### Crystals that contain antimony: calculated effective electron mass, band gap and mean nearest-neighbour distance

The table lists the effective electron mass, band gap and mean nearest-neighbour distance of 7 crystals that contain antimony, calculated with LDA in CP2K 2026.2. Unlike the other columns, the mean atomic mass is derived from the formula rather than calculated.

\begin{tabular}{lrrrrr}
\hline
crystal & structure & electron mass (mₑ) & mean atomic mass (u) & band gap (eV) & mean nearest-neighbour distance (Å) \\
\hline
In2Sb2Te3S3 & Cm & 0.22 & 95.2 & 0.35 & 2.68 \\
Al2GaInSb4 & Pmm2 & 0.12 & 90.7 & 0.48 & 2.65 \\
Al3GaSb4 & P-43m & 0.11 & 79.7 & 0.47 & 2.63 \\
Sb4Se3S3 & Pmn2\_1 & 0.48 & 82.0 & 0.81 & 2.59 \\
ZrCoSb & half-Heusler & 1.73 & 90.6 & 1.09 & 2.59 \\
B4Sb3P & P-43m & 0.31 & 54.9 & 0.84 & 2.09 \\
Ge3Sb2O9 & P6\_3/m & 1.15 & 43.2 & 3.10 & 1.76 \\
\hline
\end{tabular}

The band gap spans from 0.35 eV for In2Sb2Te3S3 to 3.10 eV for Ge3Sb2O9. Crystals with a larger mean nearest-neighbour distance tend to have a smaller band gap. Al2GaInSb4 departs from this trend. Its mean nearest-neighbour distance is larger than that of Al3GaSb4 (2.65 Å against 2.63 Å), yet its band gap is larger (0.48 eV against 0.47 eV).